Young's modulus, transverse speed of sound and mean nearest-neighbour distance across crystals of space group P4/mmm that contain palladium

The table lists the Young's modulus, transverse speed of sound and mean nearest-neighbour distance of 9 crystals of space group P4/mmm that contain palladium, calculated with r2SCAN in VASP.

```
crystal  Young's modulus (GPa)  transverse speed of sound (km/s)  mean nearest-neighbour distance (Å)
CdPd                       113                             1.978                               2.8332
NiPd                       205                             2.700                               2.6075
LaPd2Sn                     48                             1.368                               3.0357
CuPd2Sn                    136                             2.169                               2.7726
NiPd2Sn                    182                             2.523                               2.7667
HgPd                        91                             1.508                               2.8728
TaPd                       210                             2.298                               2.8010
Hf3Pd5                     156                             2.112                               2.7723
PdPt                       163                             1.883                               2.7743
```

A higher transverse speed of sound usually goes with a smaller mean nearest-neighbour distance in this set. Compare TaPd and Hf3Pd5. The transverse speed of sound of TaPd is higher, 2.298 km/s against 2.112 km/s, yet its mean nearest-neighbour distance of 2.8010 Å is larger than the 2.7723 Å of Hf3Pd5. At 3.0357 Å, the mean nearest-neighbour distance of LaPd2Sn is the largest in the set. NiPd has the smallest, 2.6075 Å.